The table lists 13 crystals of space group Imm2 that contain carbon with their Poisson's ratio and Debye temperature. All values come from PET-OMAD-S calculations run in UPET.

| crystal | Poisson's ratio | elastic Debye temperature (K) |
|---|---|---|
| Ti2NbCN2 | 0.2409 | 774.54 |
| Si3GeC2 | 0.2156 | 738.09 |
| Ti2SiC | 0.2330 | 731.77 |
| Ti3VCN | 0.2504 | 647.56 |
| Si8GeC | 0.2584 | 563.99 |
| ZrHf2CN2 | 0.2321 | 537.69 |
| HfTa2Nb2C5 | 0.2682 | 535.41 |
| Hf2Ta2NbC5 | 0.2471 | 527.17 |
| TiRuMo2C2 | 0.2907 | 526.89 |
| TaNbC2 | 0.3049 | 487.71 |
| HfTaWC3 | 0.2974 | 460.47 |
| Ti2WMoCN | 0.3094 | 458.20 |
| Ti2W2CN | 0.3118 | 422.08 |

In the table, Ti2NbCN2 has the highest Debye temperature. That value is 774.54 K. At the other end sits Ti2W2CN, with 422.08 K. Put the Debye temperature next to the Poisson's ratio. Where the Debye temperature is higher, the Poisson's ratio is mostly lower. Compare Ti2NbCN2 with ZrHf2CN2. The Debye temperature is 774.54 K for Ti2NbCN2 and 537.69 K for ZrHf2CN2. The Poisson's ratio is 0.2409 for Ti2NbCN2 and 0.2321 for ZrHf2CN2. So here the trend breaks, since the Poisson's ratio of Ti2NbCN2 is higher.